Calculated Fermi velocity and density of states near the Fermi level of crystals that contain palladium

The Fermi velocity and density of states near the Fermi level were calculated for 6 crystals that contain palladium. The method is r2SCAN+rVV10. The program is VASP. The geometries used here were relaxed with another method, r2SCAN. Note on the mean atomic mass: it is taken from the formula. It was not calculated.

| crystal | structure | mean Fermi velocity (×10⁵ m/s) | DOS within 0.2 eV of the Fermi level (states/eV per atom) | mean atomic mass (u) |
|---|---|---|---|---|
| LiPd2Ge | Heusler | 7.609 | 0.424 | 73.10 |
| AuPd | R-3m | 5.192 | 0.630 | 151.69 |
| ZnPdO2 | R-3m | 3.820 | 0.660 | 50.95 |
| MnNiPdPt | P2/m | 4.898 | 0.590 | 103.78 |
| LiMgPdSn | F-43m | 10.223 | 0.257 | 64.09 |
| PdPt | P4/mmm | 3.347 | 1.798 | 150.75 |

Crystals with a higher Fermi velocity mostly have a lower density of states near the Fermi level. The tendency does not hold for AuPd and MnNiPdPt. The Fermi velocity of AuPd is higher (5.192 ×10⁵ m/s, against 4.898 ×10⁵ m/s for MnNiPdPt). Its density of states near the Fermi level is higher (0.630 states/eV per atom, against 0.590 states/eV per atom). The density of states near the Fermi level ranges from 0.257 states/eV per atom for LiMgPdSn to 1.798 states/eV per atom for PdPt.